### Calculated density of states near the Fermi level and maximum atomic spin moment of point defects in crystals that contain iron

We compute the density of states near the Fermi level and maximum atomic spin moment of 8 point defects in crystals that contain iron with PBEsol, using GPAW, and collect the results in the table below.

| crystal | crystal structure | defect | DOS within 0.4 eV of the Fermi level (states/eV per atom) | max. spin moment of an atom (μB) |
|---|---|---|---|---|
| Al2FeB6 | C2/m | B vacancy (site 1 of 3), cell of 26 atoms | 0.3 | 1.739 |
| Fe2AsCl | – | 25% Te, sheet | 0.6 | 2.227 |
| KFe2As2 | I4/mmm | Zn-doped, cell of 25 atoms | 0.7 | 1.637 |
| Fe | bcc | 12.5% Ta | 0.7 | 2.379 |
| Fe3Sn | Fm-3m | Fe vacancy (next to 4 Fe and 4 Sn), cell of 31 atoms | 0.9 | 2.545 |
| VFeRu2 | Heusler | 25% Ta | 0.9 | 2.946 |
| FeCo7 | P4/mmm | 3.57% Au | 1.1 | 2.542 |
| Fe3Pt | Cu3Au type | 12.5% Pb | 1.2 | 2.572 |

Of all entries, VFeRu2 with 25% Ta shows the largest maximum atomic spin moment, at 2.946 μB, while Zn-doped KFe2As2 shows the smallest maximum atomic spin moment, at 1.637 μB. A larger maximum atomic spin moment mostly goes with a higher density of states near the Fermi level in this set. The trend does not hold for Fe2AsCl with 25% Te and Zn-doped KFe2As2. Although the maximum atomic spin moment of Fe2AsCl with 25% Te is larger (2.227 μB against 1.637 μB), its density of states near the Fermi level is lower (0.6 states/eV per atom against 0.7 states/eV per atom).